For this report, 13 point defects in crystals that contain magnesium were studied. Their distance to the site's neighbours, maximum gap near the Fermi level and change in volume per atom, as calculated with r2SCAN in VASP, are shown in the table.

```
crystal     crystal structure                      defect  mean distance to neighbours (Å)  max. gap near the Fermi level (eV)  change in volume (%)
Mg2SiSnO6                  R3  In-doped, cell of 40 atoms                             2.13                                3.91                   4.7
Mg2SeS                  P-4m2  Br-doped, cell of 32 atoms                             2.81                                3.27                   1.3
Mg6ZnCdO8                P2/m                     6.25% F                             2.24                                2.93                   2.7
Mg3In2SiO8                 Cm   F-doped, cell of 28 atoms                             1.92                                2.04                   4.3
MgScGaO4                  R3m  Ag-doped, cell of 28 atoms                             2.18                                1.85                   2.4
MgCd5S6                  P3m1  As-doped, cell of 36 atoms                             2.59                                1.38                   0.6
Mg2C3                    Pnnm                     16.7% O                             1.99                                1.09                   1.3
Mg2Zn3O5                 Imm2  Mn-doped, cell of 30 atoms                             2.04                                1.00                   0.7
MgZn3O4                Pmc2_1                     6.25% N                             2.00                                0.68                   0.7
MgZn2CdO4                Amm2  Ni-doped, cell of 32 atoms                             1.98                                0.56                  -0.3
Mg3Sb2                  P-3m1  Ge-doped, cell of 30 atoms                             2.74                                0.49                  -1.3
MgCd3O4                  Amm2  Ag-doped, cell of 32 atoms                             2.24                                0.42                   0.8
Mg2Si            antifluorite  Al-doped, cell of 48 atoms                             2.63                                0.41                  -0.7
```

There is a general tendency for the change in volume per atom and the maximum gap near the Fermi level to rise together, so a larger change in volume per atom usually comes with a larger maximum gap near the Fermi level. An exception is Ag-doped MgCd3O4: its change in volume per atom is larger than that of As-doped MgCd5S6 (0.8 % against 0.6 %), yet its maximum gap near the Fermi level is smaller (0.42 eV against 1.38 eV).

The 3 crystals that contain silicon have a mean change in volume per atom of 2.8 %, while the others have a mean change in volume per atom of 0.9 %. Of the crystals in the table, In-doped Mg2SiSnO6 has the largest change in volume per atom, at 4.7 %, and Ge-doped Mg3Sb2 has the smallest change in volume per atom, at -1.3 %.